**Density of states near the Fermi level and volume per atom of crystals that contain bismuth**

Table of density of states near the Fermi level and volume per atom for 6 crystals that contain bismuth. The calculations were done in SIESTA with AM05. The mean atomic mass is not a calculated result. It follows directly from the formula.

```
crystal	mean atomic mass (u)	DOS within 0.2 eV of the Fermi level (states/eV per atom)	volume per atom (Å³)
CuBiTe2 (R3m)	132	0.3	32.778
Sc2RuBiO6 (R3)	50	0.5	12.462
BiSb (zinc blende)	165	0.5	44.790
Fe2RuBiO6 (R3)	52	0.5	11.390
PbBi3 (Cm)	209	0.6	34.170
Li2NbBiSe6 (R-3)	79	0.7	23.611
```

BiSb comes out with the largest volume per atom, 44.790 Å³. The smallest volume per atom belongs to Fe2RuBiO6, at 11.390 Å³. Mean atomic mass and volume per atom tend to go up together here: where the mean atomic mass is higher, the volume per atom is mostly larger as well. Compare Fe2RuBiO6 with Sc2RuBiO6: mean atomic mass is 52 u and 50 u, volume per atom is 11.390 Å³ and 12.462 Å³. So Fe2RuBiO6 has the higher mean atomic mass but the smaller volume per atom. Calculations of this kind don't show whether all of these crystals can be made, and some exist only on paper.